Calculated maximum shift of a host atom and outward shift of the neighbours for point defects in crystals that contain cobalt

This update covers 10 point defects in crystals that contain cobalt, with the maximum shift of a host atom and outward shift of the neighbours of each calculated with PBE in GPAW.

| crystal | crystal structure | defect | max. shift of a host atom (Å) | mean outward shift of neighbours (Å) |
|---|---|---|---|---|
| MnCoF4 | Cmm2 | Co vacancy, cell of 23 atoms | 0.3 | 0.255 |
| FeCoF4 | Cmmm | Co vacancy, cell of 23 atoms | 0.2 | 0.184 |
| MnGaCo2 | Heusler | Ga-on-Co antisite, cell of 32 atoms | 0.1 | 0.064 |
| VCoSi | half-Heusler | V-on-Co antisite, cell of 24 atoms | 0.1 | 0.050 |
| CoNiF4 | Cmmm | Co-on-Ni antisite, cell of 24 atoms | 0.0 | 0.017 |
| ZnCo2S4 | spinel | Zn vacancy, cell of 27 atoms | 0.0 | -0.006 |
| CoGe | P2_13 | Ge vacancy, cell of 31 atoms | 0.2 | -0.038 |
| TiCoSi2Ge2 | R3m | Co-on-Ti antisite, cell of 24 atoms | 0.1 | -0.040 |
| Co3IrSi3Ge | R3 | Si-on-Ir antisite, cell of 32 atoms | 0.3 | -0.061 |
| YGa5Co | P4/mmm | Y vacancy, cell of 27 atoms | 0.2 | -0.129 |

Of the crystals in the table, the Co vacancy in MnCoF4 has the largest outward shift of the neighbours, at 0.255 Å, and the Y vacancy in YGa5Co the smallest, at -0.129 Å. As far as this table goes, the maximum shift of a host atom and the outward shift of the neighbours look unrelated. Splitting the table, we find a mean outward shift of the neighbours of 0.152 Å for the 3 crystals that contain fluorine and -0.023 Å for the others.